Crystals that contain oxygen compared by minimum direct gaps

The values of minimum direct gaps in this table are calculated, not measured. They come from PBE runs in GPAW 26.7.0 for 11 crystals that contain oxygen. Before these calculations, each structure had been relaxed with PBEsol. The mean atomic mass is given for reference. It follows from the formula alone.

| crystal | minimum direct gap (eV) | mean atomic mass (u) |
|---|---|---|
| Ca2HfSnO6 (Fm-3m) | 3.8 | 47.34 |
| BaSeO (Cc) | 1.6 | 77.43 |
| Cu7AgO4 (C2/m) | 0.6 | 51.39 |
| KScTi2O6 (I-42m) | 2.1 | 27.58 |
| Mg2Zn3Cd3O8 (P3m1) | 0.4 | 44.37 |
| Hf2SnPb3O9 (P4mm) | 2.6 | 82.75 |
| LaTaSn2O6 (C2/m) | 2.0 | 65.33 |
| TiSiO4 (Cmmm) | 1.2 | 23.32 |
| MgSiO3 (R-3) | 6.2 | 20.08 |
| Li2ZrO3 (C2/c) | 4.0 | 25.52 |
| YTaO4 (C2/m) | 4.4 | 55.64 |

Knowing the minimum direct gap of a crystal in this table says little about its mean atomic mass. The minimum direct gap is largest for MgSiO3, with 6.2 eV. It is smallest for Mg2Zn3Cd3O8, with 0.4 eV.